### Calculated outward shift of the neighbours, defect formation energy and maximum shift of a host atom for oxygen vacancies

This brief covers 11 oxygen vacancies. Their outward shift of the neighbours, defect formation energy and maximum shift of a host atom were calculated with MACE-MPA-0, run in MACE.

| crystal | crystal structure | defect | mean outward shift of neighbours (Å) | defect formation energy (eV) | max. shift of a host atom (Å) |
|---|---|---|---|---|---|
| Zn4GeSnO8 | F-43m | O vacancy (1-fold site), cell of 27 atoms | -0.111 | 3.5 | 0.2 |
| Sr2CuO3 | Immm | O vacancy (next to 1 Cu), cell of 29 atoms | 0.049 | 3.7 | 0.2 |
| Zn3CdO4 | Cm | O vacancy (site 8 of 8), cell of 31 atoms | -0.153 | 3.7 | 0.5 |
| GaAgO2 | R-3m | O vacancy, cell of 27 atoms | 0.010 | 3.8 | 0.3 |
| IrO2 | Cmmm | O vacancy (site 2 of 2), +1% biaxial strain in the (110) plane, cell of 23 atoms | -0.109 | 3.9 | 0.1 |
| Ba2ZrSnO6 | P4/mmm | O vacancy (next to 2 Sn), cell of 29 atoms | 0.012 | 4.0 | 0.3 |
| ScNbO4 | Pmc2_1 | O vacancy (site 2 of 4), cell of 23 atoms | 0.357 | 4.5 | 0.4 |
| SiGeO4 | P-42_1m | O vacancy (next to 2 Ge and 1 Si), cell of 23 atoms | -0.182 | 4.9 | 0.7 |
| Mg2ZnO3 | Cc | O vacancy (site 2 of 3), cell of 35 atoms | -0.095 | 5.9 | 0.4 |
| ZrHf2TiO8 | Pmm2 | O vacancy (site 8 of 8), cell of 23 atoms | 0.081 | 6.1 | 0.1 |
| YScTa2O8 | P2 | O vacancy (next to 2 Ta and 1 Y), cell of 23 atoms | 0.009 | 6.3 | 0.1 |

Values of defect formation energy range from 3.5 eV for the O vacancy in Zn4GeSnO8 to 6.3 eV for the O vacancy in YScTa2O8. The data show no evident relation between the outward shift of the neighbours and the defect formation energy.

The pure elements serve as the reservoir for exchanged atoms, and all defects are neutral.